## The change in volume per atom, substitution energy and distance to the site's neighbours of antimony-doped crystals

The table lists the change in volume per atom, substitution energy and distance to the site's neighbours of 8 antimony-doped crystals, all calculated with PBE in the unnamed code.

```
crystal	crystal structure	defect	change in volume (%)	substitution energy (eV)	mean distance to neighbours (Å)
Si3Se2O4	C2	Sb-doped, cell of 27 atoms	2.437	2.7	1.99
MgZnSeS	P3m1	Sb-doped, cell of 48 atoms	1.675	2.7	2.62
HfTiPb2O6	P4mm	Sb-doped, cell of 40 atoms	0.290	1.8	2.16
AlGaCu2Se4	I-4	Sb-doped, cell of 32 atoms	1.536	1.7	2.57
Ta2SiGe	Imm2	Sb-doped, cell of 32 atoms	1.744	1.3	2.96
BeCdSn2P4	I-4	Sb-doped, cell of 32 atoms	0.818	1.3	2.58
PdSi	Pnma	Sb-doped, cell of 32 atoms	2.487	1.0	2.74
CuPdSi2Ge2	R3m	Sb-doped, cell of 24 atoms	3.243	0.2	2.89
```

- Averaged over the 3 crystals that contain selenium, the substitution energy is 2.4 eV. For the remaining crystals it is 1.1 eV.
- Crystals with a higher substitution energy mostly have a smaller distance to the site's neighbours.
- The tendency does not hold for Sb-doped MgZnSeS and Sb-doped AlGaCu2Se4. The substitution energy of Sb-doped MgZnSeS is higher (2.7 eV against 1.7 eV), but its distance to the site's neighbours is larger (2.62 Å against 2.57 Å).

Defect energies here are for neutral defects, with atoms exchanged against the pure elements.